We calculated the electron affinity, minimum direct gap and ionisation energy of 8 sheets that contain hafnium with r2SCAN in GPAW 26.7.0 and give the results in the table. Before these calculations, the structures had been relaxed with PBE+D3(BJ).

\begin{tabular}{lrrrr}
\hline
crystal & form & electron affinity (eV) & minimum direct gap (eV) & ionisation energy (eV) \\
\hline
HfO2 & 2 layers & 3.0 & 5.500 & 8.248 \\
ZrHfS4 & 2 layers & 5.3 & 1.365 & 6.673 \\
HfS2 & 2 layers & 5.2 & 2.354 & 6.644 \\
Hf2TiS6 & single layer & 5.6 & 0.828 & 6.444 \\
HfSe2 & 4 layers & 5.1 & 1.699 & 5.776 \\
Hf2TiSe6 & 2 layers & 5.3 & 0.814 & 5.563 \\
HfTeS & parallel, S over Hf & 5.2 & 0.818 & 5.467 \\
Hf3Te2SeS3 & 2 layers & 4.8 & 1.130 & 5.090 \\
\hline
\end{tabular}

In most cases a crystal whose minimum direct gap is larger than another's also has an ionisation energy that is higher. One case against the tendency: Hf3Te2SeS3 has a minimum direct gap of 1.130 eV and Hf2TiSe6 one of 0.814 eV, but the ionisation energy of Hf3Te2SeS3 (5.090 eV) is lower than that of Hf2TiSe6 (5.563 eV). The 5 crystals that contain sulfur have a mean minimum direct gap of 1.299 eV, the others one of 2.671 eV. No crystal here has a minimum direct gap above that of HfO2, which is 5.500 eV, and none has one below that of Hf2TiSe6, which is 0.814 eV.